Calculations with r2SCAN in the unnamed code give the Poisson's ratio, density and Debye temperature for each of the 7 crystals of two elements in the table.

| crystal | Poisson's ratio | density (g/cm³) | elastic Debye temperature (K) |
|---|---|---|---|
| BaB6 (Pm-3m) | 0.145 | 4.320 | 831 |
| ScS (NiAs type) | 0.234 | 3.548 | 549 |
| NbO2 (C2/m) | 0.353 | 5.109 | 479 |
| ZrO2 (I4_1/amd) | 0.400 | 4.750 | 402 |
| CdO (rock salt) | 0.341 | 8.184 | 363 |
| Pt5Rh3 (I4/mmm) | 0.343 | 18.137 | 316 |
| LaSb (rock salt) | 0.253 | 6.127 | 233 |

No crystal in the table has a density above that of Pt5Rh3, which is 18.137 g/cm³, and none has one below that of ScS, which is 3.548 g/cm³. The density mostly runs against the Debye temperature: crystals with a higher Debye temperature generally show a lower density. Not every pair follows the tendency. BaB6 has the higher Debye temperature (831 K, compared with 549 K for ScS), yet its density is higher (4.320 g/cm³, compared with 3.548 g/cm³).